# Calculated volume per atom, effective hole mass and band gap, crystals of space group Pm

The volume per atom, effective hole mass and band gap given here for 12 crystals of space group Pm came from rVV10 calculations run in the unnamed code.

| crystal | volume per atom (Å³) | hole mass (mₑ) | band gap (eV) |
|---|---|---|---|
| Th2Se3S3 | 28.08 | 1.3 | 1.347 |
| Pb4SO3 | 22.97 | 1.5 | 1.318 |
| CrMo3O12 | 12.67 | 1.8 | 1.074 |
| ThSe2S | 28.62 | 1.4 | 0.965 |
| Mo4Se7S | 20.99 | 1.0 | 0.755 |
| ZnGeSn2O4 | 17.52 | 0.7 | 0.703 |
| WMo3S12 | 24.89 | 1.1 | 0.654 |
| Ge6Sn2Te3Se5 | 27.84 | 0.3 | 0.564 |
| ZrTiSe3S3 | 21.90 | 0.5 | 0.421 |
| Pt2Sn2Se5S3 | 23.56 | 0.4 | 0.409 |
| Ge4Te3S | 27.99 | 0.2 | 0.386 |
| WMo3Se12 | 27.83 | 0.4 | 0.310 |

In most pairs of crystals, the one with the larger effective hole mass also had the larger band gap. CrMo3O12 and Th2Se3S3 did not fit this. The effective hole mass of CrMo3O12 was larger (1.8 mₑ against 1.3 mₑ), but its band gap, 1.074 eV, was smaller than the 1.347 eV of Th2Se3S3. Averaged over the 3 crystals that contain oxygen, the band gap was 1.032 eV. For the remaining crystals the mean was 0.646 eV.